Electronic permittivity and maximum zone-centre phonon frequency without LO shift of crystals that contain calcium

Below are 11 crystals that contain calcium with their electronic permittivity and maximum zone-centre phonon frequency without LO shift. Each value was calculated in VASP 6.6.1 with PBEsol.

```
crystal             electronic relative permittivity  max. phonon at Γ, no LO shift (cm⁻¹)
Ca3ZnO4 (Cmmm)                                 4.251                                512.84
Ca2PbO4 (Pbam)                                 4.713                                538.38
CaTiO3 (Amm2)                                  5.751                                635.89
CaZr2PbO6 (Amm2)                               5.380                                754.64
Ca2HfSnO6 (Amm2)                               4.139                                816.70
Ca2ScTaO6 (P4/mmm)                             4.892                                827.85
Ca2HfTiO6 (P4/mmm)                             5.268                                833.69
CaMoPb2O6 (Fm-3m)                              7.353                                836.01
Ca2ZrTiO6 (Fm-3m)                              5.364                                886.48
CaO2 (I4/mmm)                                  3.496                                921.20
CaCO3 (Pnma)                                   2.952                               1571.46
```

The maximum zone-centre phonon frequency without LO shift does not follow the electronic permittivity in any clear way in these data.